**Calculated band gaps for crystals that contain magnesium**

The table lists the band gaps of 11 crystals that contain magnesium, calculated with WC in FLEUR MaX-R8.1. All crystal structures used here come from an earlier relaxation with r2SCAN. Unlike the other columns, the mean atomic mass follows directly from the formula.

| crystal | structure | mean atomic mass (u) | band gap (eV) |
|---|---|---|---|
| Mg2AlGaAu4 | P-3m1 | 116.6 | 0.000 |
| MgHf4Pt | C2/m | 155.6 | 0.000 |
| MgSnSeS | Pmm2 | 63.5 | 0.000 |
| MgZnCd2Te4 | Pm | 103.1 | 0.940 |
| NaMgSb | P4/nmm | 56.4 | 1.082 |
| MgZn3O4 | Amm2 | 35.6 | 1.247 |
| MgCdSi2P4 | I-4 | 39.6 | 1.375 |
| MgZn3O4 | R-3m | 35.6 | 1.553 |
| Mg2SeS | P-4m2 | 39.9 | 2.696 |
| Mg2TiSnO6 | R3 | 31.1 | 3.193 |
| Mg4HfSiO8 | F-43m | 30.8 | 4.318 |

Mean band gap: 2.578 eV for the 4 crystals that contain oxygen, 0.870 eV for the others. As the mean atomic mass rises, the band gap mostly drops, though not in every case. Mg2SeS runs against this trend: its mean atomic mass is higher than that of MgZn3O4 (Amm2) (39.9 u against 35.6 u), yet its band gap, at 2.696 eV, is larger than the 1.247 eV of MgZn3O4 (Amm2).